Listed here are 11 point defects in crystals that contain fluorine with their change in volume per atom and distance to the site's neighbours, as calculated with MACE-MPA-0+D3(BJ) in MACE.

```
crystal    crystal structure                                            defect  change in volume (%)  mean distance to neighbours (Å)
KBiF6               P4_2/mcm                        Si-doped, cell of 32 atoms                 -3.69                           1.7116
NiSnF6                   R-3                        In-doped, cell of 32 atoms                 -0.59                           2.0943
K2TiF6                 P-3m1                        Ba-doped, cell of 27 atoms                 -0.18                           2.8474
RbMgF3      cubic perovskite                                          12.5% Sr                  0.17                           2.7567
MgF2                  rutile  6.25% O, −2.4% biaxial strain in the (001) plane                  0.63                           2.0157
KMgF3       cubic perovskite                                          12.5% Cu                  0.75                           2.0365
BaSnF4                P4/nmm                        Ga-doped, cell of 24 atoms                  1.86                           1.9494
Li4AgF5                 R-3m                        Pb-doped, cell of 40 atoms                  2.08                           2.5543
KNaGeF6                F-43m                                           16.7% O                  3.60                           1.8463
KBe2BO3F2                R32                        Ge-doped, cell of 36 atoms                  4.26                           1.8088
Li2TiF6             P4_2/mnm                        Bi-doped, cell of 36 atoms                  5.95                           2.1874
```

The change in volume per atom ranges from -3.69 % for Si-doped KBiF6 to 5.95 % for Bi-doped Li2TiF6. Between change in volume per atom and distance to the site's neighbours there is no evident link in these data.